# Volume per atom, elastic constant C44, maximum zone-centre phonon frequency without LO shift and minimum optical phonon frequency across crystals that contain titanium

MACE calculations at the MACE-MPA-0 level gave the volume per atom, elastic constant C44, maximum zone-centre phonon frequency without LO shift and minimum optical phonon frequency of the 19 crystals that contain titanium listed here.

```
crystal     structure  volume per atom (Å³)  C44 (GPa)  max. phonon at Γ, no LO shift (cm⁻¹)  min. optical phonon at Γ (cm⁻¹)
TiTaNbC3         P3m1                10.921      230.6                                 651.2                           118.89
HfTi4Nb2N7        R3m                10.259      168.8                                 557.2                            69.47
HfTi2N3         P-3m1                10.324      165.8                                 509.8                           117.47
Ba2TiSiO6       Fm-3m                12.060      163.9                                 656.0                           -62.06
TiCo2Ir        P4/mmm                12.729      143.0                                 248.2                           144.88
ZrTiMo2N4        P3m1                10.545      117.4                                 593.1                            86.93
MgTiAl2O6      P4/mmm                 9.554      106.8                                 855.5                          -328.34
TiTaGe2          R-3m                17.305      106.4                                 249.4                           133.14
TiZn2Co       Heusler                13.432      105.7                                 251.5                           104.23
TiCu2W         P4/mmm                14.275       98.4                                 197.6                           108.56
Ba3HfTi2O9      P-3m1                13.673       94.7                                 744.7                          -152.41
Ti6AlGaC2      P4/mmm                14.217       84.1                                 603.1                           125.74
TiTaCu2       Heusler                14.598       82.4                                 202.8                            88.55
HfTiMoN3         I4mm                10.716       77.5                                 592.1                            91.41
TiTaPb2O6       Fm-3m                13.262       65.4                                 652.4                           -79.25
Ti3NO3           R-3m                11.012       47.8                                 584.1                           -63.09
Ti2CoCu        P4/mmm                13.862       29.2                                 254.5                            57.82
Ti2SnPb3O9       P4mm                14.641       24.1                                 877.7                            25.99
TiSiO4           R-3m                20.594       18.6                                1093.8                          -190.56
```

- TiSiO4 has the highest maximum zone-centre phonon frequency without LO shift in the table (1093.8 cm⁻¹), and TiCu2W has the lowest (197.6 cm⁻¹).
- Maximum zone-centre phonon frequency without LO shift and minimum optical phonon frequency mostly move in opposite directions here.
- Compare TiTaNbC3 and Ti2CoCu: the maximum zone-centre phonon frequency without LO shift is 651.2 cm⁻¹ against 254.5 cm⁻¹, the minimum optical phonon frequency 118.89 cm⁻¹ against 57.82 cm⁻¹, so TiTaNbC3 combines a higher maximum zone-centre phonon frequency without LO shift with a minimum optical phonon frequency that is higher.
- The tendency also fails for Ti6AlGaC2 and TiTaCu2. Although the maximum zone-centre phonon frequency without LO shift of Ti6AlGaC2 is higher (603.1 cm⁻¹ against 202.8 cm⁻¹), its minimum optical phonon frequency is higher (125.74 cm⁻¹ against 88.55 cm⁻¹ for TiTaCu2).
- Mean maximum zone-centre phonon frequency without LO shift: 218.3 cm⁻¹ for the 3 crystals that contain copper, 607.5 cm⁻¹ for the rest.
- TiTaNbC3 and TiTaPb2O6 have nearly the same maximum zone-centre phonon frequency without LO shift (651.2 cm⁻¹ and 652.4 cm⁻¹) but clearly different minimum optical phonon frequency: 118.89 cm⁻¹ against -79.25 cm⁻¹.

A negative frequency in the table denotes an imaginary mode, so the structure is not stable in this form.